### Values of band gaps in a set of crystals of space group C2/m that contain oxygen

For 8 crystals of space group C2/m that contain oxygen, the band gaps were calculated with r2SCAN+rVV10 using VASP, and the results are collected below. Lattice parameters and atomic positions were fixed at the values from a PBEsol relaxation. Mean atomic masses follow directly from the formulas and are not calculation results.

| crystal | band gap (eV) | mean atomic mass (u) |
|---|---|---|
| ZrHf2GeO8 | 2.45 | 54.1 |
| Sr2TaRuO6 | 0.00 | 55.3 |
| PbGeO3 | 1.45 | 65.6 |
| BaMoP2O8 | 0.00 | 35.3 |
| GeSn3O8 | 1.62 | 46.4 |
| La2V2O9 | 0.00 | 40.3 |
| La2Ta2O9 | 0.00 | 60.3 |
| Cd2As2O7 | 2.24 | 44.2 |

Within these crystals, the mean atomic mass gives little guide to the band gap. The 3 crystals that contain germanium have a mean band gap of 1.84 eV, the others one of 0.45 eV.